# Formation energy and density of states near the Fermi level of crystals of space group Pm

We calculated the formation energy and density of states near the Fermi level of 18 crystals of space group Pm with PBEsol, using Quantum ESPRESSO 7.5, and list them in the table. The mean atomic mass needs no calculation of the crystal, since it follows from the formula alone. Calculations like these cannot confirm that every one of these crystals is obtainable, and a number of them exist only on paper.

```
crystal       formation energy (eV/atom)  mean atomic mass (u)  DOS within 0.2 eV of the Fermi level (states/eV per atom)
CrFeB7C                          −0.1171                  19.6                                                       0.37
MgCu3O4                          −0.9676                  34.9                                                       0.82
Si3GeSnC3                         0.4357                  39.0                                                       0.19
NbMoCN                           −0.6188                  53.7                                                       0.54
Ni2AgPdSi4                       −0.2814                  55.5                                                       0.34
TaVS5                            −0.5703                  56.0                                                       0.49
Fe3CoSe2S2                       −0.3562                  56.1                                                       0.76
HfCoNi2Si4                       −0.5193                  58.4                                                       0.46
Ni3PdSi2Ge2                      −0.4561                  60.5                                                       0.30
NiPtMo2Si4                       −0.4418                  69.8                                                       0.32
HfV2WSi4                         −0.4182                  72.1                                                       0.78
Zr3PtSi4                         −0.7760                  72.6                                                       0.50
IrRu3Si4                         −0.6631                  76.0                                                       0.49
CoNi2AuGe4                       −0.2231                  83.0                                                       0.34
LiAg5Sn2                         −0.1481                  98.0                                                       0.26
GeSnPb3C3                         1.1893                 106.1                                                       0.19
Ta3Ru3P2                         −0.3620                 113.5                                                       0.41
In2Ag2Au3Sn3                     −0.0568                 139.2                                                       0.38
```

For Fe3CoSe2S2 and Ta3Ru3P2, the formation energies nearly agree at −0.3562 eV/atom and −0.3620 eV/atom, while the densities of states near the Fermi level, 0.76 states/eV per atom and 0.41 states/eV per atom, are clearly apart. Crystals with a higher formation energy tend to have a lower density of states near the Fermi level. One exception is Fe3CoSe2S2, which has a higher formation energy than HfCoNi2Si4 (−0.3562 eV/atom against −0.5193 eV/atom) but a higher density of states near the Fermi level (0.76 states/eV per atom against 0.46 states/eV per atom). A mean density of states near the Fermi level of 0.26 states/eV per atom belongs to the 4 crystals that contain germanium, and one of 0.49 states/eV per atom to all the others.